### Computed minimum optical phonon frequency and volume per atom for a set of crystals of space group I4/mcm

For 14 crystals of space group I4/mcm, the minimum optical phonon frequency and volume per atom were calculated with r2SCAN using the unnamed plane-wave code, and the results are gathered in the following table.

```
crystal  min. optical phonon at Γ (cm⁻¹)  volume per atom (Å³)
KInTe2                                52                35.203
Th2Sn                                 70                31.336
CsInS2                                44                30.678
Th2Ge                                 50                27.980
Th2Ga                                 47                27.719
RbInS2                                62                27.677
Th2Si                                -63                27.281
KInS2                                 76                25.628
InAgS2                               -63                21.141
Zr2Fe                                 78                18.565
Zr2Ni                                123                18.296
CuAg2                                 55                15.789
SrHfO3                               -75                13.677
Mn2C                                 124                 9.418
```

- Of all the crystals listed, Mn2C shows the highest minimum optical phonon frequency (124 cm⁻¹), while the lowest minimum optical phonon frequency belongs to SrHfO3 (-75 cm⁻¹).
- In this table, the minimum optical phonon frequency and the volume per atom do not appear to be related in any clear way.
- A steady rise in the minimum optical phonon frequency is found along Th2Si -63 cm⁻¹, Th2Ge 50 cm⁻¹, Th2Sn 70 cm⁻¹, where one element is exchanged for the next one down its group.

Imaginary phonon frequencies appear in the table as negative numbers. Their occurrence signals that the structure in this particular form is not stable.